Sulfur-doped crystals: density of states near the Fermi level and change in volume per atom

The numbers in this table are calculated, not measured: density of states near the Fermi level and change in volume per atom for 6 sulfur-doped crystals, from PBEsol runs in the unnamed code.

<table>
<tr><th>crystal</th><th>crystal structure</th><th>defect</th><th>DOS within 0.4 eV of the Fermi level (states/eV per atom)</th><th>change in volume (%)</th></tr>
<tr><td>RuO2</td><td>P4_2/mnm</td><td>S-doped, cell of 24 atoms</td><td>0.6</td><td>3.76</td></tr>
<tr><td>Ta2CN</td><td>Cmc2_1</td><td>S-doped, cell of 32 atoms</td><td>0.5</td><td>2.55</td></tr>
<tr><td>InP</td><td>rock salt</td><td>S-doped, cell of 32 atoms</td><td>0.5</td><td>0.20</td></tr>
<tr><td>Hf2TiN3</td><td>P2_1/m</td><td>S-doped, cell of 24 atoms</td><td>0.4</td><td>4.02</td></tr>
<tr><td>CaCuO2</td><td>P4/mmm</td><td>S-doped, cell of 32 atoms</td><td>0.2</td><td>4.45</td></tr>
<tr><td>Ba2CuO3</td><td>Immm</td><td>S-doped, cell of 30 atoms</td><td>0.1</td><td>4.02</td></tr>
</table>

There is a general tendency for a higher density of states near the Fermi level to come with a smaller change in volume per atom. Compare S-doped RuO2 with S-doped InP: density of states near the Fermi level is 0.6 states/eV per atom and 0.5 states/eV per atom, change in volume per atom is 3.76 % and 0.20 %. So S-doped RuO2 has the higher density of states near the Fermi level but the larger change in volume per atom. Among the crystals, 3 contain oxygen. Their mean change in volume per atom is 4.08 %, against 2.26 % for the remaining ones.